Elastic constant C12 and density of crystals of space group P4/mmm

All values in the table are calculated results: the elastic constant C12 and density of 11 crystals of space group P4/mmm, obtained with PBEsol in VASP 6.6.1.

\begin{tabular}{lrr}
\hline
crystal & C12 (GPa) & density (g/cm³) \\
\hline
Na4BN2Cl & 16.3 & 1.336 \\
BaSrBiCl & 29.1 & 5.285 \\
SrCrO2 & 136.2 & 5.378 \\
LiGaO2 & 68.6 & 5.399 \\
TiNiSi2 & 174.5 & 5.434 \\
Ag2ClF & 63.9 & 6.474 \\
ZrZn2Ga & 83.6 & 7.541 \\
ZnAg & 106.0 & 9.483 \\
HfZn2Ga & 87.0 & 10.003 \\
TaWGe4 & 140.9 & 11.795 \\
HfTaCN & 257.5 & 14.335 \\
\hline
\end{tabular}

The highest elastic constant C12 we found belongs to HfTaCN, at 257.5 GPa. The lowest belongs to Na4BN2Cl, at 16.3 GPa. Most of the time, the crystals whose density is higher are also the ones whose elastic constant C12 is higher. One case that goes against this is HfZn2Ga compared with TiNiSi2. With a density of 10.003 g/cm³ against 5.434 g/cm³, HfZn2Ga has the higher density, but its elastic constant C12 of 87.0 GPa is lower than the 174.5 GPa of TiNiSi2. Ag2ClF and SrCrO2 also break the pattern: Ag2ClF has the higher density (6.474 g/cm³ against 5.378 g/cm³), yet its elastic constant C12 of 63.9 GPa is lower than the 136.2 GPa of SrCrO2. BaSrBiCl (5.285 g/cm³) and SrCrO2 (5.378 g/cm³) hardly differ in density. Their elastic constants C12, however, are 29.1 GPa and 136.2 GPa. We split the table into the 3 crystals that contain chlorine and the others. The mean elastic constant C12 is 36.4 GPa for the first group and 131.8 GPa for the second.